Calculated values of band gaps across crystals that contain lithium

Using G0W0@PBE as implemented in ABINIT, we computed the band gaps of 11 crystals that contain lithium. The table below summarizes these values. The calculations start from structures that had already been relaxed with PBEsol. No calculation is needed for the mean atomic mass, which follows from the formula of each crystal.

\begin{tabular}{lrrr}
\hline
crystal & structure & mean atomic mass (u) & band gap (eV) \\
\hline
LiBr & zinc blende & 43.42 & 7.40 \\
LiBr & rock salt & 43.42 & 7.27 \\
NaLi2P & Heusler & 16.96 & 2.35 \\
LiBr & NiAs type & 43.42 & 7.23 \\
Li2O & antifluorite & 9.96 & 7.38 \\
LiBr & CsCl type & 43.42 & 4.91 \\
LiCuS & half-Heusler & 34.18 & 1.48 \\
LiI & rock salt & 66.92 & 5.91 \\
Li2S & antifluorite & 15.31 & 5.10 \\
Li2Te & antifluorite & 47.16 & 3.78 \\
Li2Se & antifluorite & 30.95 & 4.52 \\
\hline
\end{tabular}

Among these crystals, LiBr (zinc blende) has the largest band gap at 7.40 eV, while LiCuS has the smallest at 1.48 eV. Within this table, the mean atomic mass and the band gap show no clear relation to each other. In the series Li2O 7.38 eV, Li2S 5.10 eV, Li2Se 4.52 eV, Li2Te 3.78 eV, where one element is replaced by the next one down its group, the band gap falls at each step. Averaged over the 4 crystals that contain bromine, the band gap is 6.70 eV, compared with 4.36 eV for the remaining ones.